## Density and band gap of crystals that contain gold

Below are calculated values of density and band gap for 8 crystals that contain gold. The calculations used PBE+D4 in VASP 6.6.1.

<table>
<tr><th>crystal</th><th>density (g/cm³)</th><th>band gap (eV)</th></tr>
<tr><td>Al5AuS8 (F-43m)</td><td>3.85</td><td>1.2</td></tr>
<tr><td>NaAuO (Cmme)</td><td>6.99</td><td>1.7</td></tr>
<tr><td>AuBr (P4_2/ncm)</td><td>8.41</td><td>1.5</td></tr>
<tr><td>GaAuTeSe (P4/mmm)</td><td>8.93</td><td>0.0</td></tr>
<tr><td>InAuO (Cmme)</td><td>8.95</td><td>0.0</td></tr>
<tr><td>AgAuO (Cmme)</td><td>10.13</td><td>0.5</td></tr>
<tr><td>InCuAgAu (P4/mmm)</td><td>12.00</td><td>0.0</td></tr>
<tr><td>InAgAu2 (Pmm2)</td><td>13.97</td><td>0.0</td></tr>
</table>

The density tends to fall as the band gap rises. Some crystals do not follow this. AgAuO and GaAuTeSe do not fit the tendency. The band gap is 0.5 eV for AgAuO and 0.0 eV for GaAuTeSe. The density is 10.13 g/cm³ for AgAuO and 8.93 g/cm³ for GaAuTeSe, so the density of AgAuO is higher. Split the table into the 3 crystals that contain indium and the rest. The mean band gap is 0.0 eV for the first group and 1.0 eV for the second.